### Screening point defects in crystals that contain gallium by defect formation energy, maximum atomic spin moment and outward shift of the neighbours

This screening covered 8 point defects in crystals that contain gallium. Their defect formation energy, maximum atomic spin moment and outward shift of the neighbours were computed with PBE in the unnamed code and are collected in the table.

| crystal | crystal structure | defect | defect formation energy (eV) | max. spin moment of an atom (μB) | mean outward shift of neighbours (Å) |
|---|---|---|---|---|---|
| YGaIn2O6 | R3 | In vacancy (site 1 of 2), cell of 39 atoms | 8.1 | 0.458 | 0.227 |
| GaInN2 | Cm | Ga vacancy (site 2 of 3), cell of 35 atoms | 6.8 | 0.498 | 0.298 |
| AlGaCu2O4 | P-3m1 | Ga vacancy, cell of 31 atoms | 6.3 | 0.227 | 0.118 |
| GaIn3N4 | P-43m | In vacancy, cell of 31 atoms | 5.7 | 0.464 | 0.196 |
| AlGaIn4N6 | Cm | In vacancy (site 1 of 4), cell of 35 atoms | 5.7 | 0.487 | 0.200 |
| GaSe | – | Se-on-Ga antisite, sheet, cell of 64 atoms | 3.8 | 0.241 | 0.239 |
| Ga2TeSe | – | Se-on-Ga antisite (next to 1 Ga and 3 Te), sheet, cell of 64 atoms | 2.2 | 0.196 | 0.198 |
| GaCuO2 | P6_3/mmc | Cu vacancy, cell of 31 atoms | 0.9 | 0.134 | 0.057 |

The Ga vacancy in GaInN2 has the largest maximum atomic spin moment in the set, at 0.498 μB, while the smallest maximum atomic spin moment belongs to the Cu vacancy in GaCuO2, at 0.134 μB. Sorting the table by maximum atomic spin moment shows the outward shift of the neighbours mostly increasing along with it. The trend has exceptions. The In vacancy in GaIn3N4 has a larger maximum atomic spin moment than the Se-on-Ga antisite in GaSe (0.464 μB against 0.241 μB), yet its outward shift of the neighbours, 0.196 Å, is smaller than that of the Se-on-Ga antisite in GaSe, 0.239 Å. Averaged over the 4 crystals that contain indium, the maximum atomic spin moment is 0.477 μB. For the remaining crystals the mean is 0.200 μB.

The defect energies are given for neutral defects, with atoms exchanged with the pure elements.